Calculations with PBE+D3(BJ) in VASP provide the ionisation energy, band gap and electron affinity of the 11 films that contain indium compiled below. Structural relaxation preceded the calculations and was carried out with PBEsol.

```
crystal          crystal structure                   film  ionisation energy (eV)  band gap (eV)  electron affinity (eV)
AlInAsP(11-20)                P3m1                  4.1 Å                     5.7            2.0                    3.63
GaInSb2(11-20)                P3m1                  8.9 Å                     4.7            0.9                    3.81
Al3GaInAs5(100)               Imm2                  8.1 Å                     5.0            0.9                    4.11
Al2InP3(11-20)                P3m1                  7.9 Å                     5.6            1.4                    4.19
InAs(110)              zinc blende                 12.9 Å                     4.8            0.6                    4.23
Ga3InP4(010)                    Cm                  9.8 Å                     5.3            1.0                    4.26
InAgSe2(100)                P4/nmm                  7.9 Å                     4.6            0.2                    4.48
InTe(010)                     C2/m                  6.7 Å                     4.8            0.2                    4.58
In2AsN(110)                      –  9 Å, N at the surface                     4.8            0.2                    4.62
AlInO3(11-20)                  R3c                 10.3 Å                     6.6            1.9                    4.70
Ga2InN3(100)                Cmc2_1                 14.9 Å                     6.0            1.2                    4.84
```

A larger band gap generally goes with a higher ionisation energy in this set. GaInSb2(11-20) and InTe(010) depart from this tendency. GaInSb2(11-20) has the larger band gap (0.9 eV against 0.2 eV), yet its ionisation energy (4.7 eV) is lower than that of InTe(010) (4.8 eV). The ionisation energy ranges from 4.6 eV for InAgSe2(100) to 6.6 eV for AlInO3(11-20).